# Defect formation energy and gap between filled and empty levels of point defects in crystals that contain selenium

The table below gives the defect formation energy and gap between filled and empty levels for 10 point defects in crystals that contain selenium. All numbers come from r2SCAN+D3(BJ) calculations run in the unnamed plane-wave code.

| crystal | crystal structure | defect | defect formation energy (eV) | gap between filled and empty levels (eV) |
|---|---|---|---|---|
| SnSeS | P-3m1 | Sn interstitial, cell of 25 atoms | 0.874 | 0.00 |
| Bi2Sb2Te3Se3 | R3m | Sb vacancy (site 2 of 2), cell of 29 atoms | 2.325 | 0.00 |
| BiSb3Te5Se | R3m | Sb-on-Te antisite (site 3 of 5), cell of 30 atoms | 0.873 | 0.00 |
| W2Mo3Se7S3 | Cm | W vacancy (next to 3 S and 3 Se), cell of 29 atoms | 5.875 | 0.05 |
| W2MoSeS5 | – | W vacancy (next to 5 S and 1 Se), sheet, cell of 26 atoms | 6.713 | 0.17 |
| MoSeS | Pnma | S vacancy, cell of 23 atoms | 3.581 | 0.29 |
| Hf4TiSe10 | P-3m1 | Ti vacancy, cell of 59 atoms | 5.002 | 0.67 |
| InSe | R3m | Se vacancy (site 1 of 2), cell of 27 atoms | 2.626 | 0.87 |
| Se | P3_221 | O interstitial, cell of 28 atoms | -0.068 | 1.02 |
| Bi2SeO5 | Aem2 | O vacancy (site 1 of 6), cell of 31 atoms | 2.596 | 1.82 |

There is no obvious pattern linking the defect formation energy to the gap between filled and empty levels in these data.